### Exercise: maximum atomic spin moment and maximum shift of a host atom for oxygen interstitials in crystals that contain oxygen

The table holds calculated maximum atomic spin moment and maximum shift of a host atom for 10 oxygen interstitials in crystals that contain oxygen. The method was r2SCAN, and the program was VASP 6.6.1.

```
crystal,crystal structure,defect,max. spin moment of an atom (μB),max. shift of a host atom (Å)
Cr2NiO4,spinel,"O interstitial, cell of 29 atoms",2.8,1.138
NiCO3,R-3c,"O interstitial, cell of 41 atoms",1.7,0.711
MnO,R-3m,"O interstitial, cell of 29 atoms",4.4,0.569
BaNaZrNbO6,F-43m,"O interstitial, cell of 31 atoms",1.2,0.688
MgNiO2,R-3m,"O interstitial, cell of 29 atoms",1.6,0.681
Fe2Se3O9,P6_3/m,"O interstitial, cell of 29 atoms",4.1,0.156
TiVO3,R3c,"O interstitial, cell of 41 atoms",2.3,0.881
WO3,ReO3 type,"O interstitial, cell of 33 atoms",1.6,0.006
ZnCr2O4,I4_1/amd,"O interstitial, cell of 29 atoms",2.8,0.683
MgMnO2,P2_1/m,"O interstitial, cell of 33 atoms",4.5,0.764
```

The O interstitial in MgMnO2 has the largest maximum atomic spin moment in the table, 4.5 μB. The smallest maximum atomic spin moment belongs to the O interstitial in BaNaZrNbO6, with 1.2 μB. Compare the maximum shift of a host atom with the maximum atomic spin moment. No clear pattern appears. Compare the O interstitial in BaNaZrNbO6 with the O interstitial in ZnCr2O4. The maximum shift of a host atom is almost equal, 0.688 Å and 0.683 Å. But the maximum atomic spin moment is 1.2 μB for the O interstitial in BaNaZrNbO6 and 2.8 μB for the O interstitial in ZnCr2O4.